**Density and bulk modulus of crystals that contain antimony**

The density and bulk modulus below are computed values. We got them with PBE in GPAW, for 17 crystals that contain antimony.

| crystal | structure | density (g/cm³) | bulk modulus (GPa) |
|---|---|---|---|
| Ga4SbAs3 | P-43m | 5.096 | 57.10 |
| TaNbSb2 | Imm2 | 10.069 | 131.52 |
| Ga2InSb3 | P6_3mc | 5.361 | 42.26 |
| AlGa2Sb2As | Imm2 | 4.826 | 51.49 |
| AlBSb2 | P-4m2 | 4.893 | 66.01 |
| Ga3SbAs2 | I-4m2 | 5.132 | 55.79 |
| Ga2SbAs | P3m1 | 5.179 | 52.13 |
| AlGaIn2Sb4 | P-42m | 5.124 | 42.44 |
| GaIn2Sb2As | Imm2 | 5.396 | 41.93 |
| In3SbAsP | P3m1 | 5.198 | 45.15 |
| AlGa2SbAs2 | I-4m2 | 4.712 | 57.75 |
| Na4VSbAs4 | I222 | 3.389 | 25.93 |
| GaSb | wurtzite | 5.307 | 45.96 |
| Ga3SbAs2 | P3m1 | 5.123 | 55.32 |
| GaIn3Sb4 | P-43m | 5.421 | 39.68 |
| AlGa3SbAs3 | P3m1 | 4.769 | 57.92 |
| In4SbAsP2 | Pmm2 | 5.077 | 48.69 |

The bulk modulus doesn't tell you much about the density here. They aren't related in any clear way. For the bulk modulus, the two ends are TaNbSb2 at 131.52 GPa and Na4VSbAs4 at 25.93 GPa.

One thing about PBE: it usually gives slightly larger volumes than measured. The densities are slightly low as a result.